Computed density of states near the Fermi level and change in volume per atom for molybdenum-doped crystals that contain carbon

We consider 10 molybdenum-doped crystals that contain carbon. Their density of states near the Fermi level and change in volume per atom were calculated at the r2SCAN level with VASP 6.6.1 and are listed in the table.

| crystal | crystal structure | defect | DOS within 0.4 eV of the Fermi level (states/eV per atom) | change in volume (%) |
|---|---|---|---|---|
| Cr23C6 | Fm-3m | Mo-doped, cell of 29 atoms | 0.78 | 1.818 |
| VC | rock salt | Mo-doped, cell of 32 atoms | 0.54 | 1.152 |
| TaNbVC3 | P3m1 | Mo-doped, cell of 24 atoms | 0.38 | 1.217 |
| NbC | rock salt | Mo-doped, cell of 32 atoms | 0.36 | -0.518 |
| TiNbCN | R3m | Mo-doped, cell of 28 atoms | 0.34 | 0.434 |
| Nb2VCN2 | P-6m2 | Mo-doped, cell of 24 atoms | 0.31 | 1.042 |
| HfTaNbC3 | I4mm | Mo-doped, cell of 30 atoms | 0.29 | -0.396 |
| HfTiCN | I-4m2 | Mo-doped, cell of 32 atoms | 0.26 | 0.069 |
| Zr3HfCN3 | Pmmm | Mo-doped, cell of 32 atoms | 0.26 | -0.728 |
| Hf4CN3 | Cmmm | Mo-doped, cell of 32 atoms | 0.24 | -0.725 |

- The largest change in volume per atom in the table belongs to Mo-doped Cr23C6 (1.818 %), and the smallest to Mo-doped Zr3HfCN3 (-0.728 %).
- As a rule, though not without exceptions, the crystals with the larger changes in volume per atom also show the higher densities of states near the Fermi level.
- Mo-doped Nb2VCN2 runs against this trend. Its change in volume per atom is larger than that of Mo-doped NbC (1.042 % against -0.518 %), yet its density of states near the Fermi level is lower (0.31 states/eV per atom against 0.36 states/eV per atom).
- A mean change in volume per atom of -0.445 % is found for the 4 crystals that contain hafnium, compared with 0.858 % for the rest.